**Maximum atomic spin moment and maximum atomic orbital moment of point defects in crystals that contain nitrogen**

We calculated the maximum atomic spin moment and maximum atomic orbital moment of 8 point defects in crystals that contain nitrogen with PBEsol+SOC in VASP 6.6.1, and the results are listed below. The structures used here come from an earlier relaxation with r2SCAN.

```
crystal     crystal structure                        defect  max. spin moment of an atom (μB)  max. orbital moment of an atom (μB)
GaN                  wurtzite    Na-doped, cell of 36 atoms                             0.259                                0.000
MgGeN2                 Pna2_1     B-doped, cell of 32 atoms                             0.278                                0.001
CuBC4N4                 P-43m                        25% Se                             0.313                                0.109
SiGe3Sn2N8                R3m  Ge vacancy, cell of 27 atoms                             0.501                                0.002
BN                   wurtzite    Cu-doped, cell of 48 atoms                             0.703                                0.080
Ca2NiN2                I4/mmm    In-doped, cell of 30 atoms                             0.917                                0.102
CuCSN                     R3m                        25% Co                             1.615                                0.167
AlN               zinc blende                       3.7% Co                             2.618                                0.096
```

Of all the crystals in the table, CuCSN with 25% Co has the largest maximum atomic orbital moment at 0.167 μB, while Na-doped GaN has the smallest maximum atomic orbital moment at 0.000 μB. As a rule of thumb, the maximum atomic spin moment tends to be larger where the maximum atomic orbital moment is larger. There are exceptions. Not every crystal fits, though. CuBC4N4 with 25% Se has a larger maximum atomic orbital moment than Cu-doped BN (0.109 μB against 0.080 μB), yet a smaller maximum atomic spin moment (0.313 μB against 0.703 μB).